We calculated the minimum direct gap and refractive index at 589 nm of 9 crystals that contain tantalum with PBEsol, using VASP 6.6.1, and collected the results in the table below.

```
crystal,structure,minimum direct gap (eV),refractive index at 589 nm
Li3TaO4,I-43m,4.37,2.14
TaNbAl2O8,P2,3.58,2.40
KTaO3,cubic perovskite,2.70,2.58
Ta2PbBi2O9,I4/mmm,2.69,2.83
CaTa2Bi2O9,I4/mmm,2.56,2.67
BaTa2Bi2O9,I4/mmm,2.44,2.71
Ba2TaBiO6,C2/m,2.44,2.61
Li2TaBiO6,R3,1.79,3.24
LaTaSn2O6,Fm-3m,1.18,3.28
```

Looking at the refractive index at 589 nm, LaTaSn2O6 comes out on top with 3.28, and Li3TaO4 comes last with 2.14. As a rule of thumb for this table, the higher the refractive index at 589 nm, the smaller the minimum direct gap, although the trend is not strict. For Ta2PbBi2O9 against Ba2TaBiO6 it works the other way: the higher refractive index at 589 nm belongs to Ta2PbBi2O9 (2.83 against 2.61), but the minimum direct gap of Ta2PbBi2O9 is larger (2.69 eV against 2.44 eV).